Computed band gaps across crystals of two elements

For 15 crystals of two elements, the band gaps were calculated with HSEsol, using VASP 6.6.1, and the results are collected in the table. Structural relaxation was not part of these runs. It had been done before, with PBE. The column of mean atomic mass comes from the formula, not from the calculations.

```
crystal	band gap (eV)	mean atomic mass (u)
Al2O3 (R-3c)	7.6	20.4
ScF3 (ReO3 type)	8.6	25.5
TiO2 (P3_121)	4.9	26.6
TiO2 (fluorite)	2.5	26.6
NaS (P6_3/mmc)	0.0	27.5
GeO2 (I-4m2)	5.5	34.9
GaN (NiAs type)	2.3	41.9
SiGe (R3m)	0.9	50.4
NbN (rock salt)	0.0	53.5
AlSb (rock salt)	0.0	74.4
NbAs (NiAs type)	0.0	83.9
MnTe (rock salt)	0.0	91.3
InAs (zinc blende)	0.0	94.9
AgTe (Pnma)	0.8	117.7
CdTe (wurtzite)	1.3	120.0
```

The mean atomic mass and the band gap move mostly in opposite directions: a higher mean atomic mass usually goes with a smaller band gap. Compare CdTe with NaS: although CdTe has the higher mean atomic mass, 120.0 u as opposed to 27.5 u, its band gap (1.3 eV) is larger than that of NaS (0.0 eV). The 4 crystals that contain oxygen have a mean band gap of 5.1 eV, the others one of 1.3 eV.